For 7 crystals of space group Pmm2 that contain tellurium, the table gives the lattice parameter a, formation energy and density. These are calculated values, obtained with PBE in the unnamed code. The mean atomic mass is not a calculated result. It follows directly from the chemical formula.

```
crystal,a (Å),formation energy (eV/atom),mean atomic mass (u),density (g/cm³)
NaAsTeS,3.96,-0.28,64.39,4.17
NaSbTeS,4.30,-0.43,76.10,4.63
MgZn2Te3,4.44,-0.59,89.64,4.78
LiInTeO,3.76,-0.93,66.34,5.00
Zn2Cd2TeSe3,4.27,-0.59,90.01,5.34
NaBiTeS,4.36,-0.50,97.91,5.69
Pb4Te2SeS,4.46,-0.46,149.38,7.74
```

Looking down the table, you will see that a higher mean atomic mass mostly comes with a larger lattice parameter a, although not in every case. Compare NaAsTeS with LiInTeO. The lattice parameter a is 3.96 Å for NaAsTeS and 3.76 Å for LiInTeO, so NaAsTeS has the larger lattice parameter a. Even so, its mean atomic mass is lower: 64.39 u against 66.34 u. The lattice parameter a barely separates MgZn2Te3 from Pb4Te2SeS, 4.44 Å against 4.46 Å, while the mean atomic mass does: 89.64 u for MgZn2Te3 and 149.38 u for Pb4Te2SeS. At 4.46 Å, Pb4Te2SeS tops the table in lattice parameter a, while LiInTeO sits at the bottom with 3.76 Å.

Bear in mind that volumes from PBE tend to be a little too large, which makes the densities a little too low.